Below are the maximum atomic spin moment and lattice parameter a of 9 crystals of space group Fm-3m that contain oxygen, each calculated with r2SCAN using the unnamed plane-wave code.

```
crystal    max. spin moment of an atom (μB)   a (Å)
Ba2NbRuO6                               0.6  8.1032
Ba2ZrRuO6                               1.1  8.1953
Sr2TiRuO6                               1.3  7.8309
Sr2GaOsO6                               1.4  7.8292
Ba2ScRuO6                               1.7  8.1415
Ba2FeBiO6                               2.8  8.2858
Ba2FePbO6                               3.3  8.2154
Ba2FeMoO6                               3.7  8.0650
Ba2TaFeO6                               4.1  8.1163
```

The largest lattice parameter a in the table belongs to Ba2FeBiO6, at 8.2858 Å, and the smallest to Sr2GaOsO6, at 7.8292 Å. In this table, the lattice parameter a and the maximum atomic spin moment show no clear relation. I note that Ba2NbRuO6 and Ba2TaFeO6 are close in lattice parameter a, 8.1032 Å versus 8.1163 Å, yet far apart in maximum atomic spin moment, 0.6 μB versus 4.1 μB.